On the outward shift of the neighbours and maximum shift of a host atom of point defects in crystals that contain sodium

Below are outward shift of the neighbours and maximum shift of a host atom of 10 point defects in crystals that contain sodium, all computed with SevenNet-l3i5 using SevenNet.

\begin{tabular}{lrrrr}
\hline
crystal & crystal structure & defect & mean outward shift of neighbours (Å) & max. shift of a host atom (Å) \\
\hline
Na3In2Ag & Fd-3m & In vacancy, cell of 23 atoms & -0.04 & 0.115 \\
NaLiTa2O6 & R3 & Na-on-Li antisite, cell of 40 atoms & 0.07 & 0.124 \\
BaNaCeAsO6 & F-43m & Ce-on-Ba antisite, cell of 40 atoms & -0.10 & 0.335 \\
NaLiNb2O6 & R3 & Li vacancy, cell of 39 atoms & 0.13 & 0.167 \\
Na6BrCl5 & C2/m & Br-on-Cl antisite (site 1 of 3), cell of 36 atoms & 0.07 & 0.080 \\
Na3Bi & P6\_3/mmc & Na vacancy (11-fold site), cell of 23 atoms & -0.10 & 0.311 \\
KNa2AuO2 & Pnnm & O vacancy, cell of 23 atoms & -0.03 & 0.357 \\
NaLiY2O4 & P2\_1 & O vacancy (site 1 of 4), cell of 31 atoms & 0.12 & 0.518 \\
NaLiAl2O4 & C2/m & Na-on-Li antisite, cell of 32 atoms & 0.04 & 0.057 \\
Na2TaNbO6 & R-3 & Nb vacancy, cell of 39 atoms & 0.09 & 0.596 \\
\hline
\end{tabular}

Of all entries, the Nb vacancy in Na2TaNbO6 has the largest maximum shift of a host atom, at 0.596 Å, and the Na-on-Li antisite in NaLiAl2O4 the smallest, at 0.057 Å. Across these crystals, the maximum shift of a host atom says little about the outward shift of the neighbours.